Crystals of space group P-6m2 and their Debye temperature and elastic constant C12

Below you'll find the Debye temperature and elastic constant C12 of 8 crystals of space group P-6m2. Everything was calculated in VASP at the r2SCAN level. The mean atomic mass is fixed by the formula alone and isn't an output of the calculations.

```
crystal	elastic Debye temperature (K)	C12 (GPa)	mean atomic mass (u)
BaAlPb	204	25.6	123.84
Sn2SbBr	168	24.9	109.77
CsSn2AsBr2	161	23.7	100.84
BaAlSn	260	28.8	94.34
BaAlGe	308	27.6	78.98
KSnPBr2	195	30.0	69.72
Y4As2S3	313	58.8	66.85
BaAlSi	352	31.7	64.13
```

Crystals with a higher elastic constant C12 mostly have a lower mean atomic mass. BaAlPb and CsSn2AsBr2 don't follow the trend. The elastic constant C12 of BaAlPb is 25.6 GPa, that of CsSn2AsBr2 23.7 GPa, yet BaAlPb has the higher mean atomic mass: 123.84 u against 100.84 u.

The highest elastic constant C12 in the table belongs to Y4As2S3, at 58.8 GPa, and the lowest to CsSn2AsBr2, at 23.7 GPa. Look at BaAlSi 31.7 GPa, BaAlGe 27.6 GPa, BaAlSn 28.8 GPa, BaAlPb 25.6 GPa. One element moves down the group, and elastic constant C12 doesn't move in a single direction.